Calculated band gap, formation energy and mean nearest-neighbour distance for crystals that contain silver

The table below lists the band gap, formation energy and mean nearest-neighbour distance of 8 crystals that contain silver, all calculated with MS2 in GPAW.

```
crystal,band gap (eV),formation energy (eV/atom),mean nearest-neighbour distance (Å)
LiAg (CsCl type),0.00,-0.15,2.706
Cu2AgGe (Heusler),0.00,0.08,2.624
AgAu (WC type),0.00,-0.04,2.877
CuAg (WC type),0.00,0.14,2.694
CuAgCl2 (P-4m2),0.39,-0.31,2.396
CuAgBr2 (P-4m2),0.57,-0.21,2.516
AgI (rock salt),0.79,-0.20,3.027
CuAgI2 (P-4m2),1.29,-0.17,2.659
```

One trend stands out: when the band gap is larger, the formation energy is in most cases lower. Not every pair follows it. Compare CuAgI2 and CuAgCl2: the band gap of CuAgI2 is 1.29 eV, that of CuAgCl2 is 0.39 eV, but for the formation energy we find -0.17 eV/atom for CuAgI2 and -0.31 eV/atom for CuAgCl2, so the formation energy of CuAgI2 is higher. Here is a series in which only one element moves down its group: CuAgCl2 0.39 eV, CuAgBr2 0.57 eV, CuAgI2 1.29 eV. The band gap grows with each step.